Table of volume per atom and density of states near the Fermi level for crystals that contain ruthenium

For 7 crystals that contain ruthenium, we calculated the volume per atom and density of states near the Fermi level with LDA, using VASP. The results are collected in the table below.

<table>
<tr><th>crystal</th><th>structure</th><th>volume per atom (Å³)</th><th>DOS within 0.2 eV of the Fermi level (states/eV per atom)</th></tr>
<tr><td>Ir5Ru</td><td>C2/m</td><td>13.83</td><td>0.83</td></tr>
<tr><td>Ru3Si2</td><td>P-3m1</td><td>13.55</td><td>1.01</td></tr>
<tr><td>Ir3Ru7</td><td>P-6m2</td><td>13.36</td><td>0.82</td></tr>
<tr><td>Zn2PdRu</td><td>Pmm2</td><td>13.36</td><td>0.71</td></tr>
<tr><td>IrRu3</td><td>Pmm2</td><td>13.29</td><td>0.80</td></tr>
<tr><td>Ba2NbRuO6</td><td>P4/mmm</td><td>12.75</td><td>0.41</td></tr>
<tr><td>La2AlRuO6</td><td>Fm-3m</td><td>11.10</td><td>0.42</td></tr>
</table>

- As a rule, though not a strict one, the density of states near the Fermi level increases along with the volume per atom.
- One departure concerns Ir5Ru and Ru3Si2. With 13.83 Å³, Ir5Ru has a larger volume per atom than Ru3Si2 with 13.55 Å³, but its density of states near the Fermi level is lower: 0.83 states/eV per atom compared with 1.01 states/eV per atom.
- Looking at the density of states near the Fermi level, the largest value belongs to Ru3Si2 (1.01 states/eV per atom) and the smallest to Ba2NbRuO6 (0.41 states/eV per atom).